The net spin moments per atom shown in the table for 11 crystals of three elements are not measured but computed, using AM05 as implemented in VASP 6.6.1. It should be kept in mind that the geometries come from a prior relaxation with PBEsol. Unlike the other columns, the mean atomic mass is not computed from the calculations. It is fixed by the formula alone.

| crystal | mean atomic mass (u) | net moment per atom (μB) |
|---|---|---|
| Fe2PtOs (P4/mmm) | 124 | 0.000 |
| Co4SiGe (Pmn2_1) | 56 | 0.177 |
| VMnP2 (P-3m1) | 42 | 0.288 |
| Zr3HfMn8 (P3m1) | 74 | 0.306 |
| AlFe2B2 (Cmmm) | 32 | 0.466 |
| NbCrN2 (P4/mmm) | 43 | 0.569 |
| Fe2AsBr (R-3m) | 67 | 1.003 |
| Mn3PO7 (R3m) | 28 | 1.091 |
| FeCoNi2 (Pmma) | 58 | 1.357 |
| Fe2CoNi2 (I4mm) | 58 | 1.542 |
| Fe2CoNi2 (R3m) | 58 | 1.575 |

Knowing the mean atomic mass of a crystal in this table tells us little about its net spin moment per atom, since the two are not related in any evident way. Grouping the table in two, the 3 crystals that contain nickel reach a mean net spin moment per atom of 1.491 μB, and the other crystals one of 0.487 μB.